Density and lattice parameter a for crystals with the fluorite structure that contain hydrogen

Calculations with PET-MAD-S 1.6 in UPET provided the density and lattice parameter a for the 10 crystals with the fluorite structure that contain hydrogen in the following table. No calculation is needed for the mean atomic mass, which is determined by the formula.

```json
[
  {"crystal": "CaH2", "mean atomic mass (u)": 14.03, "density (g/cm³)": 1.79, "a (Å)": 5.39},
  {"crystal": "YH2", "mean atomic mass (u)": 30.31, "density (g/cm³)": 4.26, "a (Å)": 5.21},
  {"crystal": "HfH2", "mean atomic mass (u)": 60.17, "density (g/cm³)": 11.50, "a (Å)": 4.71},
  {"crystal": "ZrH2", "mean atomic mass (u)": 31.08, "density (g/cm³)": 5.47, "a (Å)": 4.84},
  {"crystal": "MoH2", "mean atomic mass (u)": 32.66, "density (g/cm³)": 7.67, "a (Å)": 4.39},
  {"crystal": "SnH2", "mean atomic mass (u)": 40.24, "density (g/cm³)": 5.27, "a (Å)": 5.34},
  {"crystal": "SrH2", "mean atomic mass (u)": 29.88, "density (g/cm³)": 3.01, "a (Å)": 5.83},
  {"crystal": "LaH2", "mean atomic mass (u)": 46.98, "density (g/cm³)": 5.13, "a (Å)": 5.67},
  {"crystal": "TiH2", "mean atomic mass (u)": 16.63, "density (g/cm³)": 3.82, "a (Å)": 4.43},
  {"crystal": "LuH2", "mean atomic mass (u)": 59.00, "density (g/cm³)": 9.53, "a (Å)": 4.98}
]
```

On the whole, the density follows the mean atomic mass, with a higher mean atomic mass usually accompanied by a higher density. Compared with ZrH2, LaH2 has the higher mean atomic mass (46.98 u against 31.08 u), but its density, 5.13 g/cm³, is lower than the 5.47 g/cm³ of ZrH2.

More room per atom explains the result: LaH2 has 15.216 Å³ per atom and ZrH2 only 9.434 Å³, so LaH2 is the less dense crystal despite its heavier atoms. Replacing one element by the next heavier member of its group raises the density each time: TiH2 3.82 g/cm³, ZrH2 5.47 g/cm³, HfH2 11.50 g/cm³.